For 6 crystals of space group Cm that contain sulfur, I give the band gaps below. These are calculated values, obtained with PBEsol as implemented in FLEUR. I used structures that had already been relaxed with PBE. The mean atomic mass is not a calculated result. It follows directly from the formula.

```
crystal	band gap (eV)	mean atomic mass (u)
Na2Bi2TeS3	1.0	86
Na2Sb2TeS3	0.8	64
Pt2Sn2SeS7	0.6	78
Hf2Pt2SeS7	0.5	88
Bi2CS	0.0	116
CdHg3Te2SeS	0.0	135
```

I see a tendency for a larger band gap to go with a lower mean atomic mass. It is not without exceptions. I note an exception in Na2Bi2TeS3 and Na2Sb2TeS3. The band gap is 1.0 eV for Na2Bi2TeS3 and 0.8 eV for Na2Sb2TeS3, and the mean atomic mass is 86 u and 64 u, so the mean atomic mass of Na2Bi2TeS3 is higher.